Using the unnamed code at the PBEsol level, we obtain the defect formation energy, maximum shift of a host atom and outward shift of the neighbours of 7 silicon vacancies, listed in the table.

| crystal | crystal structure | defect | defect formation energy (eV) | max. shift of a host atom (Å) | mean outward shift of neighbours (Å) |
|---|---|---|---|---|---|
| Si3Ge4Sn | I2_12_12_1 | Si vacancy (site 1 of 3), cell of 31 atoms | 2.298 | 0.396 | -0.28 |
| Si3Sn | R-3m | Si vacancy (next to 4 Si), cell of 31 atoms | 3.074 | 0.603 | -0.24 |
| LaFeSi | P4/nmm | Si vacancy, cell of 23 atoms | 4.142 | 0.131 | -0.04 |
| Ti8Si5Ge3 | P2/m | Si vacancy (site 4 of 4), cell of 31 atoms | 2.353 | 0.137 | -0.03 |
| Si3N4 | P6_3/m | Si vacancy, cell of 27 atoms | 9.088 | 0.157 | 0.11 |
| TiPtSi | Pnma | Si vacancy, cell of 23 atoms | 3.207 | 0.162 | -0.08 |
| Zr2TaCo2Si3 | Cmc2_1 | Si vacancy (site 3 of 3), cell of 47 atoms | 4.426 | 0.214 | -0.02 |

The largest value of the defect formation energy belongs to the Si vacancy in Si3N4 (9.088 eV) and the smallest to the Si vacancy in Si3Ge4Sn (2.298 eV). Crystals with a larger outward shift of the neighbours mostly have a higher defect formation energy as well. The Si vacancy in Ti8Si5Ge3 departs from this tendency. Its outward shift of the neighbours is larger than that of the Si vacancy in TiPtSi (-0.03 Å against -0.08 Å), but its defect formation energy is lower (2.353 eV against 3.207 eV).

The defect energies refer to neutral defects, with atoms exchanged with the pure elements.